For 9 point defects in crystals that contain cobalt, the outward shift of the neighbours and maximum shift of a host atom were calculated with MACE-MPA-0 using MACE, and the results are collected in the following table.

| crystal | crystal structure | defect | mean outward shift of neighbours (Å) | max. shift of a host atom (Å) |
|---|---|---|---|---|
| CoPdO2 | R-3m | Pd-on-Co antisite, cell of 28 atoms | 0.120 | 0.1 |
| Al10Co3PtRh | Pm | Pt-on-Co antisite (next to 8 Al, 1 Co and 1 Rh), cell of 30 atoms | 0.071 | 0.1 |
| Co2Cu | I4/mmm | Cu-on-Co antisite, cell of 27 atoms | 0.016 | 0.0 |
| Co2AuSn | Pmmm | Sn-on-Au antisite, +1% biaxial strain in the (100) plane, cell of 32 atoms | 0.003 | 0.1 |
| CoNi | R-3m | Co-on-Ni antisite, cell of 32 atoms | −0.005 | 0.0 |
| FeCoNi | P3m1 | Co-on-Fe antisite, cell of 27 atoms | −0.014 | 0.0 |
| CoSi | P2_13 | Si vacancy, cell of 31 atoms | −0.020 | 0.1 |
| Co3Ag3Sb2 | P4mm | Sb vacancy (13-fold site), cell of 31 atoms | −0.058 | 0.2 |
| Co2PdPt | Cmmm | Pd vacancy, cell of 31 atoms | −0.069 | 0.1 |

Knowing the maximum shift of a host atom of a crystal in this table does not allow a reliable guess at its outward shift of the neighbours.